The table lists the density, transverse speed of sound, shear modulus and minimum direct gap of 16 crystals that contain selenium, which we calculate with r2SCAN in the unnamed code.

```
crystal,structure,density (g/cm³),transverse speed of sound (km/s),shear modulus (GPa),minimum direct gap (eV)
ZnBe3Se4,P-43m,4.57,3.2,47,3.2
Zn3SeS2,Imm2,4.56,2.7,34,2.3
Zn2SeS,P-4m2,4.76,2.6,33,2.2
Mg2GaAgSe4,I-42m,4.40,2.0,18,2.0
ZnSe,wurtzite,5.26,2.4,29,1.9
NaBiSe2,R-3m,6.02,2.0,24,1.6
Sc2Se3,Immm,4.43,2.8,35,1.6
MgCdSe2,P-3m1,5.57,2.0,23,1.4
Cd5Se2S3,I-4m2,5.07,1.8,16,1.3
LiScCo4Se8,F-43m,5.59,2.3,30,1.1
TlAgSe,Pnma,8.74,1.2,13,0.9
GaAgSe2,I-42d,5.60,1.8,17,0.8
SnSe2,Fd-3m,5.62,2.1,24,0.8
BaZrSe3,Pnma,5.54,2.2,26,0.7
Ga2CuPSe2,I-4m2,5.10,2.7,38,0.6
SnPb3Se4,Cmmm,7.57,2.0,30,0.2
```

- The transverse speed of sound is highest for ZnBe3Se4, at 3.2 km/s, and lowest for TlAgSe, at 1.2 km/s.
- In most cases a higher shear modulus comes with a higher transverse speed of sound.
- A case that does not fit is the comparison of SnPb3Se4 (shear modulus 30 GPa, transverse speed of sound 2.0 km/s) with SnSe2 (shear modulus 24 GPa, transverse speed of sound 2.1 km/s), where the higher shear modulus is accompanied by a lower transverse speed of sound.
- The mean transverse speed of sound is 1.7 km/s among the 3 crystals that contain silver and 2.4 km/s among the others.